## Ionisation energy and minimum direct gap of films with (110) faces

For 12 films with (110) faces, the ionisation energy and minimum direct gap were calculated with RPBE, using GPAW 26.7.0. The results are given in the following table. These calculations were performed on structures relaxed in advance with PBE.

| crystal | crystal structure | film | ionisation energy (eV) | minimum direct gap (eV) |
|---|---|---|---|---|
| SiGeO4(110) | C222_1 | 5.1 Å | 8.07 | 4.45 |
| ZrTiO4(110) | Pmc2_1 | 3.6 Å | 7.12 | 3.54 |
| BN(110) | zinc blende | 6.4 Å | 6.41 | 2.63 |
| ZnS(110) | zinc blende | 9.6 Å | 6.03 | 2.48 |
| HgSe(110) | zinc blende | 6.6 Å | 5.21 | 0.77 |
| AlAs(110) | zinc blende | 10.1 Å | 5.12 | 1.33 |
| CsKF2(110) | P4/mmm | 5.8 Å | 5.02 | 4.13 |
| Ga2AsP(110) | Pmc2_1 | 6.9 Å | 5.01 | 1.55 |
| SiC(110) | zinc blende | 7.8 Å, H-capped | 4.96 | 2.28 |
| Si(110) | Ia-3 | 9.4 Å, H-capped | 4.47 | 0.55 |
| SnPbTe2(110) | P4/mmm | 13.0 Å | 4.16 | 0.76 |
| NaAgO(110) | half-Heusler | 6.0 Å | 3.73 | 0.50 |

On the whole, the ionisation energy increased with the minimum direct gap, so that crystals with a larger minimum direct gap mostly had a higher ionisation energy. A comparison of CsKF2(110) and ZnS(110) gave a contrary result: CsKF2(110) had a larger minimum direct gap (4.13 eV, against 2.48 eV for ZnS(110)), but its ionisation energy was lower (5.02 eV, against 6.03 eV). Of the crystals in the table, SiGeO4(110) had the largest minimum direct gap, at 4.45 eV, and NaAgO(110) the smallest, at 0.50 eV.